## Density and formation energy of crystals that contain silver

The table lists density and formation energy for 13 crystals that contain silver. All values were calculated with revPBE in GPAW 26.7.0.

```
crystal,density (g/cm³),formation energy (eV/atom)
Ni2AgSn (F-43m),9.28,0.11
LiAgO (P4/mmm),5.60,-0.81
Cu2AgSn (F-43m),8.68,0.12
AgPtMo6 (Pm-3),11.40,0.14
AgAuO (P4/mmm),10.37,0.29
AlCu2Ag (F-43m),7.49,-0.06
AgPt3 (Cu3Au type),17.77,0.03
TiCu2Ag (F-43m),7.84,0.07
BeAgAs (P6_3/mmc),6.06,0.08
Y2MgAg2Sn (P3m1),6.00,-0.37
Ag3Pt (Cu3Au type),12.32,0.01
NaAgO (P4/mmm),4.75,-0.65
AgW3 (Fm-3m),16.48,0.69
```

- The highest density in the table belongs to AgPt3, at 17.77 g/cm³, and the lowest to NaAgO, at 4.75 g/cm³.
- Crystals with a higher formation energy mostly have a higher density as well.
- The trend does not hold for Cu2AgSn and AgPt3. Although the formation energy of Cu2AgSn is higher (0.12 eV/atom versus 0.03 eV/atom), its density is lower (8.68 g/cm³ versus 17.77 g/cm³).
- For the 3 entries that contain platinum, the mean density comes to 13.83 g/cm³, while the rest come to 8.25 g/cm³.